**The minimum direct gaps of crystals that contain barium**

The table lists the minimum direct gaps of 7 crystals that contain barium, calculated with PBE0 in VASP 6.6.1. Prior relaxation of the structures used PBE. The mean atomic mass is not a calculated result but follows from the chemical formula.

```
crystal              minimum direct gap (eV)  mean atomic mass (u)
BaMg2Bi2 (P-3m1)                       1.643                 120.8
Ba3HfSn2O9 (P4/mmm)                    3.746                  64.8
BaLa3As3S (P-6m2)                      2.436                 101.4
BaLa3P3S (P-6m2)                       2.458                  84.9
BaLa3Sb3S (P-6m2)                      2.318                 118.9
Ba2ZrSnO6 (Fm-3m)                      6.222                  58.1
RbBa2PCl2 (P-6m2)                      2.636                  77.0
```

At the extremes of minimum direct gap lie Ba2ZrSnO6, with 6.222 eV, and BaMg2Bi2, with 1.643 eV. Sorting by mean atomic mass gives exactly the reverse of the order by minimum direct gap. Going down the group for the varied element, the minimum direct gap decreases at every step (BaLa3P3S 2.458 eV, BaLa3As3S 2.436 eV, BaLa3Sb3S 2.318 eV). Some of the crystals considered here are hypothetical, and calculations of this type cannot show whether they can be prepared.